### Computed shear modulus, bulk modulus and minimum optical phonon frequency for crystals of four elements

Here are the shear modulus, bulk modulus and minimum optical phonon frequency I calculated for 10 crystals of four elements, using PET-MAD-S 1.6 as implemented in UPET.

| crystal | structure | shear modulus (GPa) | bulk modulus (GPa) | min. optical phonon at Γ (cm⁻¹) |
|---|---|---|---|---|
| HfTiCN | Cm | 168.37 | 229.1 | 137.6 |
| ZnIrRuSn | P4mm | 87.79 | 191.7 | 101.8 |
| Ti3Nb3Al2C4 | P3m1 | 134.01 | 180.0 | 76.8 |
| Y2ScInN4 | R3m | 103.89 | 166.2 | 94.6 |
| Y6ScAlN8 | P2/m | 103.35 | 159.2 | -120.3 |
| AlCuAgIr | P3m1 | 68.02 | 147.4 | 62.0 |
| Cd3Hg3Te4Se2 | P3m1 | 13.07 | 40.6 | 14.8 |
| Cd4Hg3Te6Se | Cm | 12.34 | 39.4 | 16.6 |
| TaCu3As2I2 | Cmm2 | 18.39 | 28.4 | 50.0 |
| GeSnTeSe | R3m | 18.27 | 27.1 | 51.8 |

Of all the crystals in the table, HfTiCN has the highest minimum optical phonon frequency, at 137.6 cm⁻¹, while Y6ScAlN8 has the lowest, at -120.3 cm⁻¹. The minimum optical phonon frequency follows the bulk modulus fairly well, in the sense that crystals whose bulk modulus is higher mostly have a higher minimum optical phonon frequency too. Not every pair fits, though. Y6ScAlN8 has a bulk modulus of 159.2 GPa and GeSnTeSe one of 27.1 GPa, so Y6ScAlN8 is the one with the higher bulk modulus, and still its minimum optical phonon frequency of -120.3 cm⁻¹ is lower than the 51.8 cm⁻¹ of GeSnTeSe. Averaged over the 3 crystals that contain aluminium, the minimum optical phonon frequency is 6.2 cm⁻¹, compared with 66.7 cm⁻¹ for the rest. In the phonon table, any negative frequency should be read as an imaginary one. Where one appears, the structure is not stable in this form.